We calculated the effective electron mass, volume per atom and minimum direct gap of 7 crystals of space group Cm with r2SCAN, using VASP, and collect the values below.

| crystal | electron mass (mₑ) | volume per atom (Å³) | minimum direct gap (eV) |
|---|---|---|---|
| Zn3CdO4 | 0.1 | 12.9 | 0.75 |
| Ga2Se2S | 0.2 | 24.1 | 1.18 |
| MgPb4Se2S3 | 0.2 | 26.1 | 1.36 |
| Sc3AlGa3N7 | 0.5 | 10.2 | 1.74 |
| Ba4Y2ScInSe10 | 0.5 | 29.9 | 1.89 |
| Cd5SnSeS5 | 0.4 | 26.3 | 2.08 |
| Y2SiGeO7 | 0.5 | 13.6 | 5.11 |

Crystals with a larger effective electron mass mostly have a larger minimum direct gap as well. Sc3AlGa3N7 and Cd5SnSeS5 go against this tendency. Sc3AlGa3N7 has the larger effective electron mass (0.5 mₑ against 0.4 mₑ), yet its minimum direct gap, 1.74 eV, is smaller than that of Cd5SnSeS5, 2.08 eV. Calculations of this kind do not show whether all of these crystals can be made. Some exist only on paper.